For 9 crystals of space group P3m1 that contain antimony I computed the formation energy, mean nearest-neighbour distance and density with PBEsol in VASP 6.6.1, and the results are collected in the table below. The mean atomic mass given in the table is derived from the formula alone.

| crystal | formation energy (eV/atom) | mean atomic mass (u) | mean nearest-neighbour distance (Å) | density (g/cm³) |
|---|---|---|---|---|
| Sn2SbI | -0.17 | 121.52 | 3.0516 | 5.4 |
| Al3SbAsN | -0.20 | 48.61 | 2.2241 | 4.1 |
| Ga3In4BSb8 | 0.06 | 103.33 | 2.5837 | 5.7 |
| Al2In4Sb3As3 | -0.14 | 91.94 | 2.6299 | 5.2 |
| Al3Sb3AsP5 | -0.05 | 56.33 | 2.4655 | 3.7 |
| CaMg2SbAs | -0.81 | 57.07 | 2.8014 | 3.7 |
| Al5InSbN5 | -0.93 | 36.79 | 1.9871 | 4.6 |
| Ag5Au4Sb3 | 0.05 | 141.04 | 2.8398 | 12.3 |
| InNi2AgSb | -0.15 | 92.37 | 2.5877 | 9.2 |

There is a general tendency for the mean atomic mass to be higher where the mean nearest-neighbour distance is larger, with some exceptions. The trend breaks for CaMg2SbAs relative to Ga3In4BSb8, where a larger mean nearest-neighbour distance (2.8014 Å rather than 2.5837 Å) comes with a mean atomic mass that is lower, namely 57.07 u rather than 103.33 u.